Below are 8 crystals of space group R3. Their minimum direct gaps come from r2SCAN+rVV10 calculations run in VASP. These values rest on structures relaxed earlier with PBEsol. The mean atomic mass needs no calculation of the crystal. It is fixed by the chemical formula.

| crystal | mean atomic mass (u) | minimum direct gap (eV) |
|---|---|---|
| MgZnGe2O6 | 33.1 | 3.7 |
| Ge3Sn3N8 | 49.0 | 1.1 |
| Al4GaIn3O12 | 35.7 | 3.4 |
| BaFe2SnO6 | 46.4 | 1.4 |
| Mg2TiGeO6 | 26.5 | 3.8 |
| KLiNb2O6 | 32.8 | 3.1 |
| Hf3Ge3N8 | 61.8 | 1.7 |
| AlGaIn2S6 | 51.9 | 1.8 |

No crystal here has a minimum direct gap above that of Mg2TiGeO6, which is 3.8 eV, and none has one below that of Ge3Sn3N8, which is 1.1 eV. In most cases a crystal whose mean atomic mass is higher than another's has a minimum direct gap that is smaller.

This does not hold for Hf3Ge3N8 against Ge3Sn3N8. With 61.8 u its mean atomic mass is higher than the 49.0 u of Ge3Sn3N8, but its minimum direct gap is larger: 1.7 eV compared with 1.1 eV. Split by whether they contain oxygen, the crystals give mean minimum direct gaps of 3.1 eV (the 5 that do) and 1.5 eV (the rest).

Some of these crystals exist only on paper. Calculations like these do not show which of them can be made.